Crystals of the Cu3Au type: lattice parameter a and formation energy

This table lists the lattice parameter a and formation energy of 13 crystals of the Cu3Au type, which I calculated with SevenNet-0 in SevenNet.

```json
[
  {"crystal": "ScPt3", "a (Å)": 4.0083, "formation energy (eV/atom)": -1.0379},
  {"crystal": "TiPd3", "a (Å)": 3.9314, "formation energy (eV/atom)": -0.6525},
  {"crystal": "LaPb3", "a (Å)": 4.9768, "formation energy (eV/atom)": -0.4466},
  {"crystal": "TaCo3", "a (Å)": 3.6409, "formation energy (eV/atom)": -0.2405},
  {"crystal": "TaRu3", "a (Å)": 3.9057, "formation energy (eV/atom)": -0.2027},
  {"crystal": "CuAu3", "a (Å)": 4.0510, "formation energy (eV/atom)": -0.0137},
  {"crystal": "LuMg3", "a (Å)": 4.6156, "formation energy (eV/atom)": -0.0113},
  {"crystal": "NiMo3", "a (Å)": 3.8929, "formation energy (eV/atom)": 0.0265},
  {"crystal": "NiCu3", "a (Å)": 3.5905, "formation energy (eV/atom)": 0.0330},
  {"crystal": "Co3Pd", "a (Å)": 3.6447, "formation energy (eV/atom)": 0.0584},
  {"crystal": "Co3Au", "a (Å)": 3.7107, "formation energy (eV/atom)": 0.2143},
  {"crystal": "VAg3", "a (Å)": 4.1009, "formation energy (eV/atom)": 0.2789},
  {"crystal": "NbAg3", "a (Å)": 4.1740, "formation energy (eV/atom)": 0.3379}
]
```

The formation energy ranges from -1.0379 eV/atom for ScPt3 up to 0.3379 eV/atom for NbAg3. The lattice parameter a and the formation energy appear unrelated in this set of crystals. ScPt3 and CuAu3 have nearly the same lattice parameter a (4.0083 Å and 4.0510 Å), but clearly different formation energy: -1.0379 eV/atom against -0.0137 eV/atom.